### Poisson's ratio and Young's modulus of crystals that contain cadmium

The Poisson's ratio and Young's modulus given below were computed for 7 crystals that contain cadmium at the rVV10 level, with Quantum ESPRESSO used for all runs.

```
crystal,structure,Poisson's ratio,Young's modulus (GPa)
MgCdO2,P4/mmm,0.2943,170
Li2CdGe,Heusler,0.3097,45
CaCdPF,P4/nmm,0.3212,64
Li2CdSi,Heusler,0.3273,43
MgCdS2,P-4m2,0.3592,48
CdS,zinc blende,0.3732,43
CdPbPF,P4/nmm,0.3901,37
```

Where a crystal has a higher Poisson's ratio than another, its Young's modulus is in most cases lower. Exceptions exist, such as CaCdPF compared with Li2CdGe. The Poisson's ratio of CaCdPF (0.3212) is higher than that of Li2CdGe (0.3097), but its Young's modulus (64 GPa) is higher than 45 GPa. The lowest Young's modulus is obtained for CdPbPF (37 GPa) and the highest Young's modulus for MgCdO2 (170 GPa).